## Crystals that contain platinum: mean nearest-neighbour distance, density and density of states near the Fermi level

For 9 crystals that contain platinum, mean nearest-neighbour distance, density and density of states near the Fermi level were computed at the PBE level with the unnamed plane-wave code, as listed below. The column of mean atomic mass was taken from the formulas, not computed.

```
crystal,structure,mean atomic mass (u),mean nearest-neighbour distance (Å),density (g/cm³),DOS within 0.2 eV of the Fermi level (states/eV per atom)
InPt5As,P4/mmm,166.4,2.64,16.4,0.18
Al2CoPt,P4/mmm,77.0,2.55,9.7,0.32
Pt3Te4Se2,Cm,139.3,2.64,9.4,0.34
AlPt,P3m1,111.0,2.58,11.9,0.39
Co3Cu2Pt3,R3m,111.1,2.57,13.9,0.77
VCrPt4,C2/m,147.2,2.69,16.7,0.89
CoPdPtRu,Pmmm,115.4,2.69,13.6,1.45
Ni2Pd2Pt3,R3m,130.8,2.65,15.1,1.61
PdPt,P4/mmm,150.8,2.79,16.2,1.89
```

The mean nearest-neighbour distance ranges from 2.55 Å for Al2CoPt to 2.79 Å for PdPt. A larger mean nearest-neighbour distance tends to go with a higher density of states near the Fermi level in this set. InPt5As and Co3Cu2Pt3 go against this: InPt5As has the larger mean nearest-neighbour distance (2.64 Å against 2.57 Å), yet its density of states near the Fermi level is lower, 0.18 states/eV per atom against 0.77 states/eV per atom. Densities calculated with PBE are usually slightly too low, because the volumes come out slightly larger than measured.